Point defects in crystals that contain mercury, calculated defect formation energy and maximum atomic spin moment

The table below lists the defect formation energy and maximum atomic spin moment of 7 point defects in crystals that contain mercury, calculated with PBE in Quantum ESPRESSO.

| crystal | crystal structure | defect | defect formation energy (eV) | max. spin moment of an atom (μB) |
|---|---|---|---|---|
| MnHg | CsCl type | Mn-on-Hg antisite, cell of 32 atoms | 0.000 | 3.9 |
| Cr2HgS4 | spinel | Cr vacancy, cell of 27 atoms | 3.768 | 2.6 |
| ZnHgS2 | R3m | S-on-Hg antisite, cell of 28 atoms | 2.449 | 0.5 |
| Hg2TeS | P-4m2 | Te-on-Hg antisite, −0.5% biaxial strain in the (001) plane, cell of 32 atoms | 1.544 | 0.4 |
| Na2HgO2 | I4/mmm | Na-on-Hg antisite, cell of 25 atoms | 0.894 | 0.3 |
| Cd2HgCl6 | – | Cd vacancy, sheet, cell of 26 atoms | 5.047 | 0.3 |
| K4HgP2 | R-3m | P-on-Hg antisite, cell of 28 atoms | 0.532 | 0.1 |

The Cd vacancy in Cd2HgCl6 has the highest defect formation energy in the table, 5.047 eV, and the Mn-on-Hg antisite in MnHg the lowest, 0.000 eV. Sorting by the defect formation energy does not put the maximum atomic spin moment in any recognisable order here.

For the defect energies, the defects are taken as neutral and the atoms are exchanged with the pure elements.